Calculations with PBEsol, carried out in VASP, gave the change in volume per atom, distance to the site's neighbours and maximum atomic spin moment of 13 point defects in crystals that contain cadmium shown in the table.

```
crystal       crystal structure                                            defect  change in volume (%)  mean distance to neighbours (Å)  max. spin moment of an atom (μB)
ZnCdCu4Sn2S8              P-42m                         V-doped, cell of 32 atoms                -2.128                           2.2449                               1.1
CdSe                zinc blende                                          12.5% Mn                -2.020                           2.5202                               4.2
CdS                 zinc blende                        Fe-doped, cell of 32 atoms                -1.769                           2.3056                               3.2
Cr2CdSe4                 spinel                        As-doped, cell of 28 atoms                -0.406                           2.4932                               2.9
MgZnCdO3                     Cm                        Ni-doped, cell of 36 atoms                -0.261                           1.9462                               1.6
MgZn2Cd3O6                 P3m1                                          16.7% Cu                -0.253                           2.0058                               0.6
MgZn2CdO4                  P3m1                        Cu-doped, cell of 32 atoms                -0.217                           1.9923                               0.6
CdO                    wurtzite  5.56% Ag, −1% biaxial strain in the (0001) plane                -0.083                           2.2073                               0.3
SrCdF4                     R-3m                         O-doped, cell of 24 atoms                 0.629                           2.4435                               0.7
ZnCdSn2O6                    R3                        Bi-doped, cell of 40 atoms                 1.284                           2.2322                               0.1
MgCd2S3                    P3m1                        As-doped, cell of 24 atoms                 1.547                           2.5920                               0.3
Mn2CdSi                  P4/mmm                                          12.5% In                 2.985                           2.6772                               2.4
Zn2CdO3                      R3                         P-doped, cell of 24 atoms                 4.637                           2.3208                               0.2
```

The maximum atomic spin moment tended to be smaller where the change in volume per atom was larger, with some exceptions. The trend was broken by Mn2CdSi with 12.5% In and MgZn2Cd3O6 with 16.7% Cu: although the change in volume per atom was larger for Mn2CdSi with 12.5% In (2.985 %) than for MgZn2Cd3O6 with 16.7% Cu (-0.253 %), the maximum atomic spin moment of Mn2CdSi with 12.5% In was larger, at 2.4 μB against 0.6 μB.

A further exception was found for As-doped Cr2CdSe4 and V-doped ZnCdCu4Sn2S8. Although the change in volume per atom of As-doped Cr2CdSe4 was larger (-0.406 % vs. -2.128 %), its maximum atomic spin moment of 2.9 μB was larger than the 1.1 μB of V-doped ZnCdCu4Sn2S8. The largest change in volume per atom in the set belonged to P-doped Zn2CdO3, at 4.637 %, while V-doped ZnCdCu4Sn2S8 had the smallest change in volume per atom, at -2.128 %.